Here are calculated Poisson's ratio and shear modulus for 12 crystals of space group Cm that contain sulfur. The calculations were done with PET-MAD-S 1.6 in UPET. The mean atomic mass needs no calculation and follows directly from each formula.

```
crystal         mean atomic mass (u)  Poisson's ratio  shear modulus (GPa)
Hg4TeS3                        128.3           0.3779                   13
Cd4TeS3                         84.2           0.3733                   14
Cd6TeSe4S                       95.8           0.3697                   13
CdHg4Te4S                      145.7           0.3587                   13
Cd3Hg2Te4S                     128.1           0.3567                   13
ZnHg2Te2S                      125.6           0.3370                   17
Mg3Zn6Cd3Se4S8                  57.3           0.3357                   22
Zn2AlAgSe3S                     66.8           0.3281                   23
Mg3Zn3Se5S                      58.0           0.3198                   22
Zn3CdTeSeS2                     72.4           0.3180                   24
Zn4TeS3                         60.7           0.3004                   30
SnPb5Se3S3                     124.0           0.2927                   24
```

Crystals with a higher Poisson's ratio mostly have a lower shear modulus, though not in every case. Cd4TeS3 does not fit the trend. Compared with Cd3Hg2Te4S, its Poisson's ratio is higher (0.3733 against 0.3567), while its shear modulus is higher (14 GPa against 13 GPa). The highest Poisson's ratio in the table belongs to Hg4TeS3 (0.3779), the lowest to SnPb5Se3S3 (0.2927). For the crystals that contain zinc, 6 in all, the Poisson's ratio averages 0.3232. For the remaining ones it averages 0.3548. In the series Zn4TeS3 0.3004, Cd4TeS3 0.3733, Hg4TeS3 0.3779, only one element changes, moving down its group, and the Poisson's ratio goes up every time.